**Elastic constant C12, volume per atom and elastic constant C44 of crystals that contain aluminium**

The table below lists the elastic constant C12, volume per atom and elastic constant C44 of 9 crystals that contain aluminium, as calculated with SevenNet-0 in SevenNet 0.13.0.

| crystal | C12 (GPa) | volume per atom (Å³) | C44 (GPa) |
|---|---|---|---|
| AlIn2N3 (P6_3mc) | 105 | 14.19 | 49.5 |
| La2VAlO6 (P4/mmm) | 119 | 11.76 | 41.4 |
| AlAuO2 (R-3m) | 93 | 11.52 | 26.2 |
| LuYAl2O6 (P-3m1) | 123 | 11.73 | 123.3 |
| V4AlTe8 (F-43m) | 11 | 27.48 | 16.8 |
| Al7Pt3 (Im-3m) | 98 | 17.11 | 13.9 |
| Al2Pt (antifluorite) | 112 | 17.54 | 35.9 |
| Al3Ga2As4P (R3m) | 47 | 23.05 | 28.9 |
| LuAl2BiO6 (P4/mmm) | 155 | 10.41 | 111.8 |

For most entries, a higher elastic constant C12 is accompanied by a smaller volume per atom. Al2Pt and AlAuO2 run against this tendency. Although Al2Pt has the higher elastic constant C12 (112 GPa, compared with 93 GPa for AlAuO2), its volume per atom of 17.54 Å³ is larger than the 11.52 Å³ of AlAuO2.